Table of point defects in crystals that contain barium with maximum atomic spin moment, maximum gap near the Fermi level and change in volume per atom

What follows is a table of 7 point defects in crystals that contain barium. The maximum atomic spin moment, maximum gap near the Fermi level and change in volume per atom in it were calculated at the PBEsol level with Quantum ESPRESSO.

| crystal | crystal structure | defect | max. spin moment of an atom (μB) | max. gap near the Fermi level (eV) | change in volume (%) |
|---|---|---|---|---|---|
| Ba4Nb2O9 | P6_3/m | K-doped, cell of 30 atoms | 0.1 | 3.889 | −0.6 |
| BaBrF | P4/nmm | 25% Te | 0.6 | 3.112 | 3.5 |
| Ba3Sr3P4O16 | C2/m | Cl-doped, cell of 26 atoms | 0.1 | 1.805 | 13.5 |
| BaO2 | I4/mmm | 25% F | 0.7 | 1.793 | 3.8 |
| BaSrO2 | P-6m2 | P-doped, cell of 36 atoms | 0.4 | 1.315 | 3.9 |
| BaTiO3 | R3m | 8.33% N | 0.5 | 1.268 | 0.7 |
| Ba2ZrPbO6 | I4/m | 16.7% N | 0.7 | 1.078 | 2.2 |

The largest change in volume per atom in the table belongs to Cl-doped Ba3Sr3P4O16 (13.5 %). The smallest belongs to K-doped Ba4Nb2O9 (−0.6 %). Change in volume per atom and maximum atomic spin moment don't seem to be connected in any obvious way here.